**Numerical results for silicon vacancies: maximum shift of a host atom, outward shift of the neighbours and defect formation energy**

Listed below are 9 silicon vacancies with their maximum shift of a host atom, outward shift of the neighbours and defect formation energy, calculated in UPET at the PET-OMat-S level.

| crystal | crystal structure | defect | max. shift of a host atom (Å) | mean outward shift of neighbours (Å) | defect formation energy (eV) |
|---|---|---|---|---|---|
| SiS2 | I-42d | Si vacancy, cell of 23 atoms | 0.9 | -0.529 | 4.746 |
| Si5Ge3 | C2/c | Si vacancy (site 2 of 3), cell of 31 atoms | 0.4 | -0.263 | 2.983 |
| Si3Ge4Sn | P3m1 | Si vacancy (site 1 of 6), cell of 47 atoms | 0.2 | -0.166 | 2.481 |
| Si7Ge5 | Cm | Si vacancy (site 4 of 7), cell of 23 atoms | 0.4 | -0.148 | 2.875 |
| HfSi | Pnma | Si vacancy, cell of 31 atoms | 0.1 | -0.018 | 0.548 |
| W2Si3Ge | Amm2 | Si vacancy (next to 3 Ge, 2 Si and 5 W), cell of 35 atoms | 0.2 | -0.016 | 1.643 |
| TaSi2 | P6_422 | Si vacancy, cell of 26 atoms | 0.1 | -0.014 | 1.770 |
| Ti2TaNbSi8 | Cm | Si vacancy (site 4 of 6), cell of 23 atoms | 0.2 | -0.014 | 0.921 |
| Si4GeSn2C5 | Pm | Si vacancy (site 2 of 4), cell of 23 atoms | 0.4 | 0.268 | 2.538 |

The maximum shift of a host atom and the defect formation energy tend to rise together: where the maximum shift of a host atom is larger, the defect formation energy is mostly higher as well. The tendency does not hold for the Si vacancy in Ti2TaNbSi8 compared with the Si vacancy in TaSi2. Although the maximum shift of a host atom of the Si vacancy in Ti2TaNbSi8 is larger, at 0.2 Å against 0.1 Å, its defect formation energy of 0.921 eV is lower than the 1.770 eV of the Si vacancy in TaSi2. The defect formation energy is highest for the Si vacancy in SiS2, at 4.746 eV, and lowest for the Si vacancy in HfSi, at 0.548 eV. The defects are neutral, and their energies are for atoms exchanged with the pure elements.